**Results for crystals that contain gallium: band gaps**

Calculations with LAK in VASP yield the band gaps of 12 crystals that contain gallium, which the table collects. Relaxation of the crystal structures had been done with PBEsol before the present calculations. The mean atomic mass requires no calculation of the crystal. It follows from the formula alone.

```json
[
  {"crystal": "Ga3AsPN (P3m1)", "mean atomic mass (u)": 54.85, "band gap (eV)": 0.000},
  {"crystal": "YGaIn2N4 (P3m1)", "mean atomic mass (u)": 55.54, "band gap (eV)": 1.051},
  {"crystal": "AlGaO3 (R-3)", "mean atomic mass (u)": 28.94, "band gap (eV)": 5.185},
  {"crystal": "GaIn4SbAs4 (R3m)", "mean atomic mass (u)": 95.05, "band gap (eV)": 0.484},
  {"crystal": "GaAlSb2 (R3m)", "mean atomic mass (u)": 85.06, "band gap (eV)": 0.895},
  {"crystal": "Ga2AsP (Pmc2_1)", "mean atomic mass (u)": 61.34, "band gap (eV)": 1.757},
  {"crystal": "GaIn3P4 (Amm2)", "mean atomic mass (u)": 67.26, "band gap (eV)": 1.497},
  {"crystal": "La2AlGaSe6 (P4/mmm)", "mean atomic mass (u)": 84.84, "band gap (eV)": 0.000},
  {"crystal": "AlGaPt (R-3m)", "mean atomic mass (u)": 97.26, "band gap (eV)": 0.000},
  {"crystal": "CeGa3Pt (I-4m2)", "mean atomic mass (u)": 108.87, "band gap (eV)": 0.000},
  {"crystal": "Al2Ga4SbP5 (Pm)", "mean atomic mass (u)": 50.79, "band gap (eV)": 1.268},
  {"crystal": "Ga2InN3 (Immm)", "mean atomic mass (u)": 49.38, "band gap (eV)": 1.544}
]
```

On the whole, a higher mean atomic mass goes with a smaller band gap. GaAlSb2 and Ga3AsPN depart from this pattern. The mean atomic mass is higher for GaAlSb2 (85.06 u) than for Ga3AsPN (54.85 u), yet the band gap of GaAlSb2, at 0.895 eV, is larger than the 0.000 eV found for Ga3AsPN.